# Table of density of states near the Fermi level, formation energy and density for crystals of three elements

This page collects density of states near the Fermi level, formation energy and density for 8 crystals of three elements. All values come from PBE calculations in CP2K.

```
crystal           DOS within 0.2 eV of the Fermi level (states/eV per atom)  formation energy (eV/atom)  density (g/cm³)
Sc2PC2 (I4/mmm)                                                         0.3                       -0.48            3.771
V2AlC (P6_3/mmc)                                                        0.6                       -0.57            4.876
ZrTiN2 (Pmmn)                                                           0.3                       -1.70            6.382
TaNb3P4 (Pm)                                                            0.7                       -0.40            6.946
ZrMoGe2 (R-3m)                                                          0.7                       -0.16            7.335
In3Pb2Se2 (R-3m)                                                        0.6                       -0.02            7.475
HfVMn (Imma)                                                            0.7                       -0.23           10.477
Fe2PdPt (I4/mmm)                                                        0.7                       -0.19           12.202
```

Fe2PdPt shows the highest density in the table, at 12.202 g/cm³, while Sc2PC2 has the lowest, at 3.771 g/cm³. In most cases, a higher density goes together with a higher density of states near the Fermi level. Compare In3Pb2Se2 with TaNb3P4: In3Pb2Se2 has the higher density, 7.475 g/cm³ against 6.946 g/cm³, while its density of states near the Fermi level of 0.6 states/eV per atom is lower than the 0.7 states/eV per atom of TaNb3P4.